### Defect formation energy and maximum gap near the Fermi level for point defects in crystals that contain oxygen

Set: 16 point defects in crystals that contain oxygen. Quantities: defect formation energy and maximum gap near the Fermi level. Source: LDA calculations in Quantum ESPRESSO.

```
crystal    crystal structure                                                                        defect  defect formation energy (eV)  max. gap near the Fermi level (eV)
CdCu2O4             I4_1/amd                                                  Cd vacancy, cell of 27 atoms                         4.705                               0.207
Mg4CdCuO6               P2/m                                     O vacancy (site 3 of 4), cell of 23 atoms                         5.777                               0.419
MgZn2CdO4               P3m1                                           Zn-on-Cd antisite, cell of 32 atoms                        -1.176                               0.703
PbTiO3                  P4mm                                                  Pb vacancy, cell of 29 atoms                         4.468                               0.901
ZrPbBi2O6                 R3                                    Bi vacancy (site 1 of 2), cell of 29 atoms                         3.649                               1.164
Li2MnO3                 C2/m                                    Li vacancy (site 3 of 3), cell of 35 atoms                         4.277                               1.357
HfTiPb2O6               Pmm2                                              O interstitial, cell of 31 atoms                         0.350                               1.411
AgTcO4                I4_1/a                                                  Ag vacancy, cell of 23 atoms                         1.543                               1.458
LiNbO3                   R3c                                              F interstitial, cell of 41 atoms                         0.229                               2.205
Hf3TiO8                I-42m                                     O vacancy (4-fold site), cell of 23 atoms                         6.270                               2.692
MgO                 P4_2/mnm                                             Mg interstitial, cell of 33 atoms                         2.499                               2.775
La2O3                   C2/m  La interstitial, −2.4% biaxial strain in the (10-10) plane, cell of 31 atoms                        14.280                               2.792
Be5CdO6                   Cm                                    Be vacancy (site 1 of 5), cell of 35 atoms                         8.662                               2.965
Ga2O3                   R-3c                                             Li interstitial, cell of 41 atoms                         0.702                               3.010
Ba3GeO5               I4/mcm                                   Ba vacancy (10-fold site), cell of 35 atoms                         7.770                               3.843
ZrHfSi2O8              I-4m2                             Hf-on-Si antisite (site 2 of 2), cell of 36 atoms                         1.526                               4.679
```

Plotted against the maximum gap near the Fermi level, the defect formation energy shows no clear pattern. Defect energies here are for neutral defects. Atoms are exchanged with the pure elements.